## Band gap and formation energy of crystals of space group I-42m from calculation

For 7 crystals of space group I-42m, the band gap and formation energy given in the table were obtained from r2SCAN calculations performed with VASP 6.6.1. The mean atomic mass requires no calculation, as it is fixed by the chemical formula.

<table>
<tr><th>crystal</th><th>mean atomic mass (u)</th><th>band gap (eV)</th><th>formation energy (eV/atom)</th></tr>
<tr><td>TaW14Mo</td><td>178.2</td><td>0.0</td><td>0.08</td></tr>
<tr><td>Ge4SnPb3</td><td>128.9</td><td>0.0</td><td>0.18</td></tr>
<tr><td>HfSn3Se8</td><td>97.2</td><td>0.0</td><td>-0.48</td></tr>
<tr><td>Cu3BiS4</td><td>66.0</td><td>0.0</td><td>-0.30</td></tr>
<tr><td>HfSn3S8</td><td>65.9</td><td>0.0</td><td>-0.61</td></tr>
<tr><td>HfSn3O8</td><td>55.2</td><td>2.5</td><td>-2.27</td></tr>
<tr><td>BaAl2SnO6</td><td>40.6</td><td>1.4</td><td>-2.62</td></tr>
</table>

The formation energy and the mean atomic mass tend to increase together, so that crystals whose formation energy is higher mostly show a higher mean atomic mass. For Ge4SnPb3 and TaW14Mo the tendency does not hold. With 0.18 eV/atom, the formation energy of Ge4SnPb3 is higher than the 0.08 eV/atom of TaW14Mo, yet its mean atomic mass, 128.9 u, is lower than 178.2 u. Among the crystals in the table, Ge4SnPb3 has the highest formation energy (0.18 eV/atom), whereas BaAl2SnO6 has the lowest (-2.62 eV/atom).